Crystals that contain gallium: mean nearest-neighbour distance, formation energy, maximum zone-centre phonon frequency without LO shift and minimum optical phonon frequency

Below are mean nearest-neighbour distance, formation energy, maximum zone-centre phonon frequency without LO shift and minimum optical phonon frequency of 16 crystals that contain gallium, all computed with PET-OMat-S in UPET.

| crystal | structure | mean nearest-neighbour distance (Å) | formation energy (eV/atom) | max. phonon at Γ, no LO shift (cm⁻¹) | min. optical phonon at Γ (cm⁻¹) |
|---|---|---|---|---|---|
| GaIn3BN5 | R3m | 1.9469 | 0.07 | 1150.33 | −221 |
| AlGaBi4Sb6 | Pm | 2.8733 | 0.06 | 252.18 | −29 |
| MgGa2C2 | P-6m2 | 2.0421 | 0.78 | 767.96 | −63 |
| AlGaIn3N5 | R3m | 2.0449 | −0.28 | 735.67 | 58 |
| GaAgTeS | Aem2 | 2.4811 | −0.34 | 315.50 | −30 |
| LaGa5Pt | P4/mmm | 2.7697 | −0.59 | 197.33 | 62 |
| GaCd4Ni5 | P4/m | 2.5720 | −0.05 | 232.12 | 53 |
| Ga6AsN5 | P31m | 2.0174 | −0.34 | 613.62 | 113 |
| Al3GaOs2 | C2 | 2.5977 | −0.44 | 441.85 | 111 |
| Al2Ga2InN5 | R3m | 1.9491 | −0.71 | 786.29 | 72 |
| Sc2GaIn2N5 | C2/m | 2.2243 | −0.64 | 574.53 | 93 |
| AlGa6Sb7 | Cm | 2.6911 | −0.14 | 308.95 | 49 |
| AlGa4As3P2 | I-4m2 | 2.4333 | −0.39 | 382.17 | 61 |
| Al2Ga2SbN3 | P3m1 | 2.0456 | −0.68 | 699.12 | 43 |
| LiGaSeS | Pmn2_1 | 2.3555 | −0.86 | 379.37 | 35 |
| Al2GaN3 | P3m1 | 1.9120 | −1.14 | 759.24 | 148 |

A higher maximum zone-centre phonon frequency without LO shift tends to go with a smaller mean nearest-neighbour distance. Against this tendency, the maximum zone-centre phonon frequency without LO shift of AlGaIn3N5 exceeds that of Ga6AsN5 (735.67 cm⁻¹ against 613.62 cm⁻¹), while its mean nearest-neighbour distance is larger: 2.0449 Å against 2.0174 Å. The mean nearest-neighbour distance is largest for AlGaBi4Sb6, at 2.8733 Å, and smallest for Al2GaN3, at 1.9120 Å. A negative entry stands for an imaginary frequency. Such a mode means that the structure is not stable as given.